## Table of substitution energy, distance to the site's neighbours and change in volume per atom, iodine-doped crystals

For 10 iodine-doped crystals, the substitution energy, distance to the site's neighbours and change in volume per atom were calculated in MACE with MACE-MPA-0+D3(BJ). The results are tabulated here.

| crystal | crystal structure | defect | substitution energy (eV) | mean distance to neighbours (Å) | change in volume (%) |
|---|---|---|---|---|---|
| GaInTeSe | P3m1 | I-doped, cell of 32 atoms | -0.48 | 2.788 | -0.1 |
| Sb2TeSe2 | R3m | I-doped, cell of 35 atoms | -0.48 | 3.149 | 1.4 |
| BiSb5Te6 | P3m1 | I-doped, cell of 36 atoms | -0.46 | 3.201 | 0.8 |
| ZnTe | wurtzite | I-doped, cell of 36 atoms | -0.44 | 2.886 | 0.1 |
| GaIn3Se2S2 | P3m1 | I-doped, cell of 32 atoms | -0.08 | 2.784 | 0.6 |
| ZrHf2Se6 | P-3m1 | I-doped, cell of 36 atoms | 0.07 | 2.950 | 1.9 |
| WTeSe | P6_3mc | I-doped, cell of 24 atoms | 0.08 | 2.784 | 1.2 |
| WTeS | P-6m2 | I-doped, cell of 24 atoms | 0.29 | 2.744 | 1.6 |
| Ga2SeS | R3m | I-doped, cell of 28 atoms | 0.33 | 2.737 | 0.3 |
| WSe2 | P6_3/mmc | I-doped, cell of 24 atoms | 0.79 | 2.781 | 2.7 |

In most cases, the distance to the site's neighbours is smaller where the substitution energy is higher. Compare I-doped ZrHf2Se6 and I-doped GaInTeSe: substitution energy 0.07 eV against -0.48 eV, distance to the site's neighbours 2.950 Å against 2.788 Å. Despite the higher substitution energy, I-doped ZrHf2Se6 has the larger distance to the site's neighbours.

Mean distance to the site's neighbours: 2.755 Å for the 3 crystals that contain sulfur, 2.934 Å for the rest. Of all entries, I-doped BiSb5Te6 shows the largest distance to the site's neighbours (3.201 Å) and I-doped Ga2SeS the smallest distance to the site's neighbours (2.737 Å). The defects considered are neutral, and atoms are exchanged with the pure elements.